For 18 sheets that contain hafnium, we calculated density of states near the Fermi level and work function with PBE in VASP. The results are in the table.

| crystal | DOS within 0.2 eV of the Fermi level (states/eV per atom) | work function (eV) |
|---|---|---|
| HfMoS4 | 0.5 | 6.2 |
| HfSnSe3S | 0.2 | 6.1 |
| Hf2VS6 | 0.5 | 5.9 |
| Hf2VSe2S4 | 0.5 | 5.8 |
| HfWSe4 | 0.5 | 5.5 |
| ZrHfVSe6 | 0.5 | 5.5 |
| HfNbMoS6 | 0.6 | 5.5 |
| HfSn2Te3SeS2 | 0.2 | 5.5 |
| ZrHfMoSe6 | 0.4 | 5.3 |
| ZrHfTiSe6 | 0.2 | 5.3 |
| ZrHfNbSe6 | 0.5 | 5.1 |
| HfWTe4 | 0.7 | 5.0 |
| HfTaSe2S2 | 0.4 | 5.0 |
| HfTiPTe2 | 0.4 | 4.9 |
| Hf2TiTe3Se3 | 0.2 | 4.9 |
| Zr2HfPtTe8 | 0.3 | 4.7 |
| ZrHfBi2Br2 | 0.5 | 4.2 |
| HfBiCl | 0.6 | 3.9 |

There is no clear trend between work function and density of states near the Fermi level among these crystals. The 7 crystals that contain sulfur have a mean work function of 5.7 eV. For the others, the mean is 4.9 eV.